## Crystals of four elements and their calculated density, mean nearest-neighbour distance and formation energy

For 9 crystals of four elements, the table gives the density, mean nearest-neighbour distance and formation energy. These are calculated values, obtained with r2SCAN in the unnamed plane-wave code. Note the difference in origin: the mean atomic mass follows from the formula, while the other values were calculated.

```
crystal      structure  density (g/cm³)  mean nearest-neighbour distance (Å)  formation energy (eV/atom)  mean atomic mass (u)
Ni6Ir2Si3Ge         Pm           10.498                               2.3162                      -0.461                 74.46
HfW2MoO8          P2/m            9.239                               1.9744                      -2.346                 64.18
Zr3Al3PdIr2      P-62m            8.964                               2.6699                      -0.965                 93.94
MgNb2Pb3O9       P-3m1            8.242                               2.1292                      -2.292                 65.05
Re3MoTe4S4         R3m            8.176                               2.4948                      -0.523                107.77
SnBiSbTe4           P2            6.385                               2.9301                      -0.129                137.12
Ge2BiSbTe5          Cm            6.241                               2.8122                      -0.069                123.78
Ga6Sb3AsP2        P31m            5.128                               2.4572                      -0.284                 76.71
GaInC3N6           R3c            3.626                               1.3844                      -0.081                 27.69
```

The density ranges from 3.626 g/cm³ for GaInC3N6 up to 10.498 g/cm³ for Ni6Ir2Si3Ge. If we compare two crystals, the one with the higher formation energy will in most cases have the lower density. One exception: Ni6Ir2Si3Ge has a higher formation energy than MgNb2Pb3O9 (-0.461 eV/atom against -2.292 eV/atom), while its density is higher (10.498 g/cm³ against 8.242 g/cm³).